### Fermi velocity, density of states near the Fermi level and mean nearest-neighbour distance in crystals that contain manganese, calculated values

This table covers 16 crystals that contain manganese. It shows the Fermi velocity, density of states near the Fermi level and mean nearest-neighbour distance of each. The values were computed with PBEsol, using VASP.

```
crystal             mean Fermi velocity (×10⁵ m/s)  DOS within 0.2 eV of the Fermi level (states/eV per atom)  mean nearest-neighbour distance (Å)
MnAlCu2 (Heusler)                            7.345                                                       0.34                               2.5314
MnSnAsN (P3m1)                               2.909                                                       0.45                               2.0756
MnMoP2 (P-3m1)                               3.940                                                       0.48                               2.3268
Mn2TeSe (P-4m2)                              2.327                                                       0.54                               2.5639
NbMnP2 (P-3m1)                               3.303                                                       0.55                               2.3609
MnNi2P (Heusler)                             3.895                                                       0.60                               2.4268
Mn2TeS (P3m1)                                1.596                                                       0.70                               2.4510
MnBiSeS (P3m1)                               4.022                                                       0.73                               2.5875
MnPd (R-3m)                                  4.620                                                       0.74                               2.6580
MnNi (P4/mmm)                                3.332                                                       0.76                               2.4846
TaMn2Al (Heusler)                            2.278                                                       0.77                               2.5669
MnMo2Si (Heusler)                            3.288                                                       1.04                               2.5984
MnCo3 (P4/mmm)                               1.997                                                       1.22                               2.4180
Mn3Ga (Cu3Au type)                           2.037                                                       1.39                               2.5325
MnNi2Pt (R-3m)                               2.410                                                       1.49                               2.4846
MnCo2 (P-3m1)                                2.830                                                       1.56                               2.4009
```

The density of states near the Fermi level does not follow the mean nearest-neighbour distance in any clear way here. MnAlCu2 has a mean nearest-neighbour distance of 2.5314 Å, and Mn3Ga one of 2.5325 Å. These are nearly equal. The density of states near the Fermi level is 0.34 states/eV per atom for MnAlCu2 but 1.39 states/eV per atom for Mn3Ga. The mean nearest-neighbour distance ranges from 2.0756 Å to 2.6580 Å. The low end is MnSnAsN. The high end is MnPd.